This entry covers 9 crystals of space group Pmm2. Their mean nearest-neighbour distance, density and Fermi velocity were calculated with PBE, using CP2K 2026.2. The mean atomic mass is given for reference. It follows from the formula alone.

| crystal | mean nearest-neighbour distance (Å) | mean atomic mass (u) | density (g/cm³) | mean Fermi velocity (×10⁵ m/s) |
|---|---|---|---|---|
| AlBPN | 1.8029 | 20.69 | 3.04 | 8.409 |
| AlBAsN | 1.8299 | 31.68 | 4.23 | 7.971 |
| AlBSbN | 1.9052 | 43.39 | 4.81 | 6.533 |
| VWC2 | 2.1558 | 64.70 | 10.83 | 2.947 |
| TaWC2 | 2.2145 | 97.20 | 14.74 | 3.642 |
| HfWC2 | 2.2193 | 96.59 | 13.76 | 3.009 |
| ScZrTaV | 2.8719 | 92.02 | 7.95 | 3.041 |
| YZrTaV | 2.8957 | 103.01 | 8.10 | 2.830 |
| ScHf2Nb | 3.0614 | 123.71 | 9.46 | 2.903 |

Crystals with a larger mean nearest-neighbour distance mostly have a lower Fermi velocity. The tendency has exceptions. ScZrTaV and VWC2 do not fit the tendency. The mean nearest-neighbour distance is 2.8719 Å for ScZrTaV and 2.1558 Å for VWC2. The Fermi velocity is 3.041 ×10⁵ m/s for ScZrTaV and 2.947 ×10⁵ m/s for VWC2, so the Fermi velocity of ScZrTaV is higher. The 3 crystals that contain boron have a mean Fermi velocity of 7.638 ×10⁵ m/s. The others have a mean of 3.062 ×10⁵ m/s.